A table of band gap, mean nearest-neighbour distance and formation energy for crystals of space group Cm

The table below lists the band gap, mean nearest-neighbour distance and formation energy of 6 crystals of space group Cm. All values were calculated with optB88-vdW in VASP.

\begin{tabular}{lrrr}
\hline
crystal & band gap (eV) & mean nearest-neighbour distance (Å) & formation energy (eV/atom) \\
\hline
InBN2 & 0.8 & 1.7429 & -0.047 \\
AlIn2BN4 & 0.6 & 1.8013 & -0.374 \\
InAlN2 & 1.2 & 1.9692 & -0.779 \\
Ge7Sn3C2 & 0.0 & 2.3068 & 0.430 \\
Si2Ge7Sn3 & 0.0 & 2.5289 & 0.094 \\
Ge7Sn3Pb2 & 0.0 & 2.6173 & 0.162 \\
\hline
\end{tabular}

Broadly speaking, the formation energy decreases as the band gap increases in this set, so that a larger band gap generally means a lower formation energy. The tendency does not hold for every pair. Compare InBN2 and AlIn2BN4: InBN2 has the larger band gap (0.8 eV against 0.6 eV), while its formation energy is higher (-0.047 eV/atom against -0.374 eV/atom). If we separate the 3 crystals that contain indium from the rest, we find an average band gap of 0.9 eV for this group and 0.0 eV for the remaining crystals.